**Calculated values of formation energy, volume per atom, band gap and density for crystals that contain selenium**

Calculations with r2SCAN, carried out in VASP, gave the formation energy, volume per atom, band gap and density of 8 crystals that contain selenium shown in the table.

| crystal | structure | formation energy (eV/atom) | volume per atom (Å³) | band gap (eV) | density (g/cm³) |
|---|---|---|---|---|---|
| Bi2AsSeCl | I-4m2 | -0.0132 | 27.9 | 0.000 | 7.22 |
| Ag4TeSe5 | I4/m | -0.0766 | 21.9 | 0.000 | 7.25 |
| CoPd3Te2Se2 | P3m1 | -0.2312 | 19.1 | 0.000 | 8.59 |
| Cd4Te2SeS | P4/mmm | -0.4658 | 25.1 | 0.000 | 6.76 |
| In5CuSe8 | F-43m | -0.6378 | 25.5 | 0.000 | 5.89 |
| Cd2SeS | C2 | -0.7696 | 27.1 | 1.237 | 5.14 |
| Th2P2SeS | P2_1/m | -1.7013 | 22.6 | 0.000 | 7.80 |
| La2Se2S | P-3m1 | -2.2749 | 28.9 | 2.165 | 5.38 |

On the whole, the volume per atom and the density moved in opposite directions: crystals whose volume per atom was larger mostly had a lower density. An exception was Bi2AsSeCl, whose volume per atom of 27.9 Å³ exceeded the 25.5 Å³ of In5CuSe8, while its density of 7.22 g/cm³ was higher than the 5.89 g/cm³ of In5CuSe8. Bi2AsSeCl has more volume per atom than In5CuSe8 but is still denser. The reason is that its atoms are heavier on average, at 121.5 u compared with 90.7 u.